Calculated electron affinity, band gap and ionisation energy of films that contain selenium

For 8 films that contain selenium we collect here the electron affinity, band gap and ionisation energy, obtained from calculations with PW91 in GPAW. Before these calculations, all structures were relaxed with PBE.

```
crystal              crystal structure                     film  electron affinity (eV)  band gap (eV)  ionisation energy (eV)
MnCdSe2(11-20)                     R3m                    8.6 Å                     4.4          0.472                    4.89
ZnCd2SeS2(010)                    Imm2                    8.3 Å                     4.4          1.492                    5.84
Ge2SnTe2Se(11-20)                 P3m1                    6.3 Å                     4.3          0.631                    4.92
Sc2GeTe2Se2(010)                  Imm2                    8.7 Å                     4.2          0.680                    4.90
ZnCdSeS(11-20)                    P3m1                    8.2 Å                     4.2          1.909                    6.08
ZnCd3Te2Se2(010)                    Cm                    8.9 Å                     4.1          1.443                    5.52
K6Au6Ge3Te4Se8(010)                  –  10 Å, Te at the surface                     3.7          1.304                    4.98
K2Au2GeSe4(010)                      –  10 Å, Se at the surface                     3.6          1.426                    5.04
```

The band gap is largest for ZnCdSeS(11-20) (1.909 eV) and smallest for MnCdSe2(11-20) (0.472 eV). Crystals with a higher ionisation energy mostly show a larger band gap too, even if a few do not follow this pattern. Compare Ge2SnTe2Se(11-20) with Sc2GeTe2Se2(010). Although Ge2SnTe2Se(11-20) has the higher ionisation energy (4.92 eV versus 4.90 eV), its band gap of 0.631 eV is smaller than that of Sc2GeTe2Se2(010), which is 0.680 eV.